### Table of densities for crystals of three elements

The densities in the following table are calculated values. They were obtained with PBE in the unnamed code for 13 crystals of three elements. Keep in mind that the mean atomic mass is given by the formula. It is not an output of the calculations.

| crystal | structure | mean atomic mass (u) | density (g/cm³) |
|---|---|---|---|
| Na6H5F | P4/mmm | 13 | 1.6 |
| Li3Si5P | P6/mmm | 21 | 1.5 |
| RbMgH2 | P6/mmm | 28 | 1.1 |
| Al2SiCl2 | I4/mmm | 31 | 2.6 |
| CaGeF4 | Immm | 31 | 2.0 |
| ZrTi3C4 | Pm-3m | 35 | 5.4 |
| ZnSiP2 | chalcopyrite | 39 | 3.3 |
| HfB3N | P6/mmm | 45 | 7.4 |
| ZnBe3Te4 | P-43m | 75 | 5.1 |
| Sc2SnSe5 | P-3m1 | 75 | 4.4 |
| Cd2HgS3 | I-4m2 | 87 | 5.5 |
| NaAu2Pb2 | I4/mmm | 166 | 9.2 |
| Pt6IrGe | Pm-3m | 179 | 16.7 |

In most cases, the crystals whose mean atomic mass is higher are also those whose density is higher. Not every pair fits. Take RbMgH2 (mean atomic mass 28 u, density 1.1 g/cm³) and Na6H5F (mean atomic mass 13 u, density 1.6 g/cm³): RbMgH2 has the higher mean atomic mass, yet its density is lower. Density is the mean atomic mass divided by the volume per atom. The atoms of RbMgH2 are heavier, but its volume per atom is 41.5 Å³, compared with 13.9 Å³ for Na6H5F. This larger volume outweighs the heavier mass, so RbMgH2 is the less dense of the two. Of all crystals in the table, Pt6IrGe has the highest density (16.7 g/cm³), and RbMgH2 has the lowest density (1.1 g/cm³).